**Calculated band gap and lattice parameter a of crystals of space group Fm-3m that contain iodine**

For 15 crystals of space group Fm-3m that contain iodine, the table gives the band gap and lattice parameter a. The calculations used PBE as implemented in VASP 6.6.1. The mean atomic mass is not a calculated result. It follows from the formula.

```
crystal    band gap (eV)  mean atomic mass (u)    a (Å)
K3ErI6             0.000                104.60  12.7221
CsTlI3             0.000                143.60  12.5829
Cs2NaBiI6          2.114                125.92  12.5191
Cs2LiLaI6          3.014                117.31  12.3235
Li2ScInI6          1.675                 93.51  12.2929
Cs2TeI6            1.421                128.31  12.0862
Cs2InAgI6          0.000                124.99  12.0229
Cs2HfI6            2.212                133.97  12.0017
Li2AlInI6          0.726                 91.71  11.9665
Li2GaInI6          0.000                 95.98  11.9063
Rb2HfI6            2.138                123.43  11.8265
Cs2PtI6            0.657                135.81  11.7727
Cs2CuAsI6          0.000                116.57  11.6106
Rb2PtI6            0.510                125.27  11.5465
K2PtI6             0.413                114.96  11.4070
```

The lattice parameter a shows no clear trend with the band gap. Down the group, the lattice parameter a rises at each step: K2PtI6 11.4070 Å, Rb2PtI6 11.5465 Å, Cs2PtI6 11.7727 Å. Calculated with PBE, band gaps are usually smaller than in measurements. The calculations say nothing about whether each of these crystals can be made. Some are known only on paper.